Calculated densities of crystals of space group Pmm2

For 13 crystals of space group Pmm2, the densities were calculated in SIESTA 5.4.2 at the PBE level and are listed in the table. The mean atomic mass is not a calculated result. It follows from the formula.

```
crystal      density (g/cm³)  mean atomic mass (u)
HgPbTeSe                 6.7                   154
Hf3Zn                   12.2                   150
In2NiAu4Sn              12.3                   149
Lu2Zn4CoPb4             10.3                   136
Nb3Co2NiRu6             10.5                    88
AlInSbP                  4.3                    74
CoNi2Cu2Rh               9.5                    68
RbYSeO                   3.7                    67
Hf2TiNbSi8               6.4                    60
AuSn2PO6                 6.7                    56
Ga4AsP3                  4.2                    56
CaCdPCl                  3.8                    55
ZrHClO                   4.2                    36
```

At the two ends of the density range are In2NiAu4Sn, with 12.3 g/cm³, and RbYSeO, with 3.7 g/cm³. The density and the mean atomic mass tend to rise together: where the density is higher, the mean atomic mass is usually higher.

An exception appears with Nb3Co2NiRu6, whose density of 10.5 g/cm³ exceeds that of HgPbTeSe (6.7 g/cm³). Its mean atomic mass, 88 u, is nevertheless lower than that of HgPbTeSe, 154 u. Although the atoms of HgPbTeSe are heavier on average than those of Nb3Co2NiRu6, they take up more room: 38.176 Å³ against 13.979 Å³ per atom. Density is mean atomic mass over volume per atom, so the larger volume makes HgPbTeSe the less dense crystal. Among the 3 crystals that contain nickel, the density averages 10.8 g/cm³. The other crystals average 6.2 g/cm³. Volumes from PBE tend to be a little above measured values, which makes the densities slightly too low.